For 9 crystals that contain germanium, minimum direct gap, effective electron mass and formation energy were calculated with PBEsol, using GPAW 26.7.0.

```
crystal,structure,minimum direct gap (eV),electron mass (mₑ),formation energy (eV/atom)
Sr3GeTe,P3m1,0.418,0.233,-0.81
GePb2O6,C2,0.466,0.184,-1.09
Pt2GeCO2,Pc,0.654,0.398,-0.41
RbLiGe2,Imm2,0.797,0.589,0.18
Mg2Cd2SiGeO8,Imm2,1.717,0.277,-2.02
TiPtGe,half-Heusler,1.795,0.539,-0.89
Hf2GeSnO8,P2/m,1.887,0.350,-2.59
ZrSi2GeO8,I-4,2.392,0.429,-2.51
GePbH2O4,I-42d,3.981,2.069,-1.35
```

The minimum direct gap is largest for GePbH2O4, at 3.981 eV, and smallest for Sr3GeTe, at 0.418 eV. Where the minimum direct gap is larger, the effective electron mass is usually larger too.

Hf2GeSnO8 does not fit this trend. Its minimum direct gap is larger than that of RbLiGe2 (1.887 eV against 0.797 eV), yet its effective electron mass is smaller (0.350 mₑ against 0.589 mₑ). The tendency also fails for Mg2Cd2SiGeO8 and Pt2GeCO2. With 1.717 eV against 0.654 eV, Mg2Cd2SiGeO8 has the larger minimum direct gap, while its effective electron mass is smaller: 0.277 mₑ against 0.398 mₑ.